## Elastic constant C33, band gap and elastic constant C44 for a set of crystals of space group R3m that contain nitrogen

For 11 crystals of space group R3m that contain nitrogen, the elastic constant C33, band gap and elastic constant C44 were calculated with PBE using the unnamed plane-wave code and are given below.

| crystal | C33 (GPa) | band gap (eV) | C44 (GPa) |
|---|---|---|---|
| AlGaIn5N7 | 273 | 0.000 | 50.36 |
| Ga2In3N5 | 280 | 0.000 | 53.66 |
| In4P3N | 133 | 0.000 | 27.27 |
| Al2Ga2AsN3 | 249 | 0.000 | 17.41 |
| YSc3GaN5 | 387 | 0.377 | 93.63 |
| YSc3InN5 | 364 | 0.539 | 102.31 |
| YSc2GaN4 | 375 | 0.564 | 80.37 |
| Ge2SnN4 | 394 | 0.716 | 107.95 |
| Sc3AlGaN5 | 440 | 0.753 | 101.93 |
| Mg4Si3SnN8 | 293 | 0.853 | 52.15 |
| SiGe4SnN8 | 457 | 1.397 | 140.52 |

In most cases, the band gap is larger where the elastic constant C33 is higher. One departure is seen for YSc3GaN5, whose elastic constant C33 of 387 GPa is higher than the 293 GPa of Mg4Si3SnN8, while its band gap of 0.377 eV is smaller than the 0.853 eV of Mg4Si3SnN8. For the 3 crystals that contain tin, the mean band gap amounts to 0.989 eV. For all others it is 0.279 eV.